**Crystals that contain germanium: volume per atom and formation energy**

Listed here are 10 crystals that contain germanium with their volume per atom and formation energy, all calculated with PBEsol using SIESTA.

| crystal | volume per atom (Å³) | formation energy (eV/atom) |
|---|---|---|
| SiGeSn2 (Pmm2) | 28.1 | 0.11 |
| Si6GeSn (P-42m) | 22.3 | 0.07 |
| HfNiSi2Ge2 (F222) | 15.2 | -0.13 |
| LiLaAg4Ge4 (P4mm) | 20.5 | -0.16 |
| Co3NiGe4 (R3) | 12.2 | -0.23 |
| Ni3WSi3Ge (Pm) | 13.0 | -0.29 |
| Ni2PdPtSi2Ge2 (Pm) | 14.1 | -0.47 |
| TiPd2PtSi3Ge (Pm) | 15.2 | -0.53 |
| Mg2CuGeO4 (Cm) | 10.3 | -1.78 |
| Na2GeO3 (Cmc2_1) | 14.0 | -1.82 |

On the whole, a higher formation energy goes with a larger volume per atom. Co3NiGe4 is an exception: its formation energy is higher than that of TiPd2PtSi3Ge (-0.23 eV/atom against -0.53 eV/atom), yet its volume per atom is smaller (12.2 Å³ against 15.2 Å³). The mean volume per atom is 13.6 Å³ for the 4 crystals that contain nickel and 18.4 Å³ for the remainder.